Here we give the Poisson's ratio, maximum zone-centre phonon frequency without LO shift, effective electron mass and minimum direct gap of 9 crystals of space group Cm. The values come from PBEsol calculations in the unnamed plane-wave code.

| crystal | Poisson's ratio | max. phonon at Γ, no LO shift (cm⁻¹) | electron mass (mₑ) | minimum direct gap (eV) |
|---|---|---|---|---|
| ZnCd3HgS5 | 0.360 | 306.40 | 0.1 | 0.7 |
| AlGa2In2P5 | 0.272 | 418.05 | 0.1 | 1.3 |
| AlGaInP3 | 0.272 | 424.32 | 0.1 | 1.6 |
| ZnCu2SiSeS3 | 0.321 | 483.56 | 0.2 | 1.0 |
| MgZnCdO3 | 0.382 | 532.05 | 0.2 | 0.8 |
| Mg2Zn3CdO6 | 0.369 | 577.00 | 0.2 | 1.1 |
| Y2ScAlN4 | 0.253 | 620.08 | 0.3 | 1.1 |
| ScAl2InO6 | 0.388 | 782.33 | 0.4 | 3.2 |
| WSnO5 | 0.294 | 914.11 | 1.6 | 2.1 |

In this table, the Poisson's ratio and the effective electron mass show no clear relation. Of the crystals here, 3 contain cadmium. For them the mean Poisson's ratio is 0.370, against 0.300 for the others.